This table gives calculated values of the minimum direct gap, effective hole mass and effective electron mass for 9 crystals of four elements. All calculations were carried out with LAK in VASP 6.6.1. Before these calculations, all structures were relaxed using PBE.

| crystal | minimum direct gap (eV) | hole mass (mₑ) | electron mass (mₑ) |
|---|---|---|---|
| InAgPCl (P3m1) | 1.524 | 0.30 | 0.174 |
| CdPbTeSe (R3m) | 1.464 | 0.49 | 0.191 |
| LiAlSn2O6 (Pmm2) | 1.264 | 2.32 | 0.266 |
| Sc4Al2GaN7 (I4mm) | 0.951 | 0.39 | 0.318 |
| Al3Ga3AsP5 (Pmm2) | 2.207 | 0.33 | 0.356 |
| Rb2Sr2I3Cl3 (Pmmm) | 4.118 | 2.13 | 0.411 |
| LaLu2YO6 (R32) | 4.776 | 0.89 | 0.608 |
| LaYSc2O6 (R32) | 4.709 | 0.87 | 0.937 |
| ScTa2AlO8 (Imm2) | 3.426 | 2.09 | 0.985 |

There is a general tendency for the effective electron mass to rise with the minimum direct gap: a larger minimum direct gap mostly goes with a larger effective electron mass. Compare InAgPCl with Sc4Al2GaN7: InAgPCl has the larger minimum direct gap (1.524 eV against 0.951 eV) but the smaller effective electron mass (0.174 mₑ against 0.318 mₑ).

A similar minimum direct gap does not imply a similar effective electron mass. For LaLu2YO6 and LaYSc2O6 the minimum direct gaps are 4.776 eV and 4.709 eV, whereas the effective electron masses are 0.608 mₑ and 0.937 mₑ. The minimum direct gap ranges from 0.951 eV for Sc4Al2GaN7 to 4.776 eV for LaLu2YO6. Averaged over the 4 crystals that contain oxygen, the minimum direct gap is 3.544 eV. The remaining crystals average 2.053 eV.